## Crystals of three elements: band gap, mean nearest-neighbour distance and density

Calculated with r2SCAN in VASP 6.6.1, the band gap, mean nearest-neighbour distance and density of 6 crystals of three elements are collected in the table below.

```
crystal   structure  band gap (eV)  mean nearest-neighbour distance (Å)  density (g/cm³)
AlCu2W       P4/mmm            0.0                               2.5496           10.703
WTeO6          P4cc            1.0                               1.8619            6.473
MgPbAs2        P3m1            0.0                               2.6292            5.428
BaTiO3         I4/m            2.9                               1.9775            5.073
Si3Ge3N8         Pm            3.9                               1.7654            4.328
MgTi2O5        Cmcm            3.2                               1.8911            3.652
```

In general, a larger band gap goes with a lower density in this table. Compare WTeO6 and MgPbAs2. Although the band gap of WTeO6 is larger (1.0 eV against 0.0 eV), its density (6.473 g/cm³) is higher than the 5.428 g/cm³ of MgPbAs2.